### Minimum direct gaps of crystals of two elements from calculation

Using PySCF with PW91, we calculated the minimum direct gaps of 17 crystals of two elements, and the results are collected in the table. Geometries come from an earlier relaxation with PBE. Values of mean atomic mass follow from the formula alone.

| crystal | structure | mean atomic mass (u) | minimum direct gap (eV) |
|---|---|---|---|
| MgF2 | rutile | 20.77 | 6.76 |
| La2O3 | P-3m1 | 65.16 | 3.96 |
| MgS | rock salt | 28.18 | 3.54 |
| BAs | zinc blende | 42.87 | 3.32 |
| SiC | P6_3mc | 20.05 | 3.22 |
| CeO2 | fluorite | 57.37 | 2.15 |
| ZnS | wurtzite | 48.72 | 2.02 |
| MgTe | rock salt | 75.95 | 2.02 |
| CsI3 | Pnma | 128.40 | 1.87 |
| SnSe2 | I-42d | 92.22 | 1.37 |
| SnC | zinc blende | 65.36 | 1.30 |
| ZnSe | wurtzite | 72.18 | 1.16 |
| ZnTe | wurtzite | 96.49 | 1.08 |
| CdS | wurtzite | 72.23 | 1.05 |
| CdTe | zinc blende | 120.00 | 0.61 |
| SiSn | C2/c | 73.40 | 0.57 |
| ZnTe | P6_422 | 96.49 | 0.27 |

As a rule, though not always, the entries with a larger minimum direct gap show a lower mean atomic mass. For CsI3 (minimum direct gap 1.87 eV, mean atomic mass 128.40 u) and SiSn (minimum direct gap 0.57 eV, mean atomic mass 73.40 u), the tendency fails: the larger minimum direct gap belongs to CsI3, yet its mean atomic mass is higher. For ZnS 2.02 eV, ZnSe 1.16 eV, ZnTe (wurtzite) 1.08 eV, where one element moves down its group, the minimum direct gap goes down at every step.